Computed electron affinity, band gap and ionisation energy for a set of films that contain tin

For each of the 10 films that contain tin below, the electron affinity, band gap and ionisation energy were calculated with HSE06, using VASP. The geometries come from an earlier relaxation with PBEsol.

```
crystal            crystal structure             film  electron affinity (eV)  band gap (eV)  ionisation energy (eV)
Ge3SnTe4(010)                     Cm            6.3 Å                    4.20           0.65                    4.85
GeSnTeSe(11-20)                  R3m            8.3 Å                    3.87           0.99                    4.86
Sn2Pb3Te3Se2(010)               Imm2            6.3 Å                    3.09           1.08                    4.17
Ge4SnTe4S(11-20)                 R3m            8.4 Å                    3.85           1.09                    4.93
GeSnTeS(11-20)                   R3m            8.2 Å                    3.79           1.10                    4.90
TiSnS4(110)                     Imma            5.0 Å                    4.95           1.60                    6.55
SiSnC(11-20)                    P3m1            3.6 Å                    3.78           1.77                    5.55
Si3Ge2Sn(11-20)                 P3m1  8.1 Å, H-capped                    3.19           1.83                    5.02
Si5Sn(11-20)                    P3m1  4.0 Å, H-capped                    2.72           2.80                    5.52
SnO2(0001)                    P3_221           10.4 Å                    5.20           3.32                    8.51
```

On the whole, the band gap tends to be larger where the ionisation energy is higher. Compare TiSnS4(110) and Si3Ge2Sn(11-20): the ionisation energy is higher for TiSnS4(110) (6.55 eV as opposed to 5.02 eV), yet the band gap of TiSnS4(110) is smaller, at 1.60 eV against 1.83 eV. Of the crystals listed, SnO2(0001) has the largest band gap (3.32 eV) and Ge3SnTe4(010) the smallest (0.65 eV). Among the 5 crystals that contain tellurium, the band gap averages 0.98 eV. Among the remaining crystals it averages 2.26 eV.